### Transverse speed of sound, longitudinal speed of sound, formation energy and maximum zone-centre phonon frequency without LO shift for a set of crystals that contain antimony

The transverse speed of sound, longitudinal speed of sound, formation energy and maximum zone-centre phonon frequency without LO shift listed here for 6 crystals that contain antimony are calculated values (PET-OMAD-S, UPET).

| crystal | structure | transverse speed of sound (km/s) | longitudinal speed of sound (km/s) | formation energy (eV/atom) | max. phonon at Γ, no LO shift (cm⁻¹) |
|---|---|---|---|---|---|
| B4Sb2AsP | Cm | 4.1 | 6.684 | 0.125 | 732 |
| Cu8SbAs3 | Amm2 | 1.9 | 4.274 | 0.022 | 236 |
| GaIn3Sb4 | R3m | 1.9 | 3.523 | -0.073 | 201 |
| NaTlSb2Se4 | C2/m | 1.8 | 3.239 | -0.476 | 180 |
| NaSrSb | half-Heusler | 1.7 | 3.179 | -0.784 | 138 |
| Sc3SbTe5Se | Cm | 1.8 | 2.988 | -0.956 | 252 |

The highest formation energy belongs to B4Sb2AsP, at 0.125 eV/atom, and the lowest formation energy to Sc3SbTe5Se, at -0.956 eV/atom. Ranking by formation energy and ranking by longitudinal speed of sound give identical orders, with no exceptions.